Calculations with LDA in VASP 6.6.1 yielded the bulk modulus and mean nearest-neighbour distance of 13 crystals of space group Pm-3m, which are listed below. The mean atomic mass listed in the table follows from the composition and requires no calculation.

```
crystal   mean atomic mass (u)  bulk modulus (GPa)  mean nearest-neighbour distance (Å)
Ti4C3N                   30.19              295.31                                2.122
Hf4C3N                   95.50              279.24                                2.275
Fe4N                     47.48              275.56                                1.974
Ga3InN4                  47.50              223.63                                2.162
YAl3N4                   28.23              223.30                                2.162
LaLu3N4                  89.98              178.28                                2.413
Y3InN4                   54.70              178.26                                2.391
La3LuN4                  80.97              150.55                                2.551
S                        32.06              102.09                                2.532
SnPb3S4                 108.57               65.53                                2.908
Te                      127.60               61.50                                3.140
Mg8SiGe3                 36.70               57.30                                2.722
RbAg3Cl4                 68.86               49.32                                2.808
```

The mean nearest-neighbour distance ranges from 1.974 Å for Fe4N to 3.140 Å for Te. The mean nearest-neighbour distance tends to be smaller where the bulk modulus is higher, although the trend is not strict. One departure from the trend involves SnPb3S4 and Mg8SiGe3: SnPb3S4 has the higher bulk modulus of the two (65.53 GPa versus 57.30 GPa) but the larger mean nearest-neighbour distance (2.908 Å versus 2.722 Å). Te and RbAg3Cl4 likewise do not follow the tendency. With 61.50 GPa, the bulk modulus of Te is higher than the 49.32 GPa of RbAg3Cl4, but its mean nearest-neighbour distance (3.140 Å) is larger than that of RbAg3Cl4 (2.808 Å).